# Calculated distance to the site's neighbours, change in volume per atom and density of states near the Fermi level of point defects in crystals that contain indium

For 9 point defects in crystals that contain indium, the table gives distance to the site's neighbours, change in volume per atom and density of states near the Fermi level as calculated with LDA in VASP.

| crystal | crystal structure | defect | mean distance to neighbours (Å) | change in volume (%) | DOS within 0.4 eV of the Fermi level (states/eV per atom) |
|---|---|---|---|---|---|
| In4Sb3N | Amm2 | 16.7% Si | 2.5601 | −3.7 | 0.35 |
| Al3InC3 | P-6m2 | 16.7% N | 2.0225 | −2.7 | 0.21 |
| In | I4/mmm | Ge-doped, cell of 27 atoms | 3.2041 | −1.2 | 0.40 |
| GaInBi2 | R3m | 7.14% Se | 2.6705 | −0.9 | 0.17 |
| In3As2N | P3m1 | 25% Ge | 2.6089 | −0.7 | 0.21 |
| In3Ag3Sn2 | P3m1 | Pb-doped, cell of 32 atoms | 3.3191 | 1.1 | 0.39 |
| LiInO | Cmmm | Pb-doped, −0.8% biaxial strain in the (110) plane, cell of 24 atoms | 2.2889 | 1.1 | 0.15 |
| In2Pt | antifluorite | 25% Sn | 2.9263 | 6.4 | 0.31 |
| AlInSbN | R3m | 25% Se | 2.3786 | 10.4 | 0.22 |

At 0.40 states/eV per atom, the density of states near the Fermi level of Ge-doped In is the highest in the table. At 0.15 states/eV per atom, that of Pb-doped LiInO is the lowest. Crystals with a larger distance to the site's neighbours mostly have a higher density of states near the Fermi level as well. Against this tendency, GaInBi2 with 7.14% Se has a larger distance to the site's neighbours than AlInSbN with 25% Se (2.6705 Å against 2.3786 Å) and yet a lower density of states near the Fermi level (0.17 states/eV per atom against 0.22 states/eV per atom). In4Sb3N with 16.7% Si and In3As2N with 25% Ge have nearly the same distance to the site's neighbours, 2.5601 Å and 2.6089 Å, but clearly different densities of states near the Fermi level, 0.35 states/eV per atom and 0.21 states/eV per atom.